### Effective electron mass, band gap, minimum optical phonon frequency and mean nearest-neighbour distance of crystals that contain zinc

This entry lists 8 crystals that contain zinc together with their effective electron mass, band gap, minimum optical phonon frequency and mean nearest-neighbour distance, which I obtained from r2SCAN calculations in the unnamed code.

```
crystal               electron mass (mₑ)  band gap (eV)  min. optical phonon at Γ (cm⁻¹)  mean nearest-neighbour distance (Å)
MgZnSi2O6 (R3)                       0.4            5.5                              158                                1.811
Mg3ZnSn2O8 (R-3m)                    0.3            1.9                              147                                2.002
SrZn2O3 (Immm)                       0.3            1.9                               96                                2.103
ZnSnAsP (I2_12_12_1)                 0.1            0.8                               75                                2.443
Zn3CdS4 (P3m1)                       0.2            2.1                               41                                2.353
Zn3CdTe2Se2 (P3m1)                   0.1            0.4                               28                                2.554
Zn3HgSeS3 (P3m1)                     0.1            1.3                               28                                2.377
ZnCdHgTe3 (Imm2)                     0.1            0.6                               24                                2.752
```

The largest band gap here belongs to MgZnSi2O6, at 5.5 eV. At the other end is Zn3CdTe2Se2, with 0.4 eV. As a rule, a larger band gap goes with a smaller mean nearest-neighbour distance in this table. Compare Zn3CdS4 with Mg3ZnSn2O8: the first has the larger band gap (2.1 eV against 1.9 eV) and still the larger mean nearest-neighbour distance (2.353 Å against 2.002 Å). Mean band gap: 3.1 eV over the 3 crystals that contain oxygen, 1.0 eV over the rest.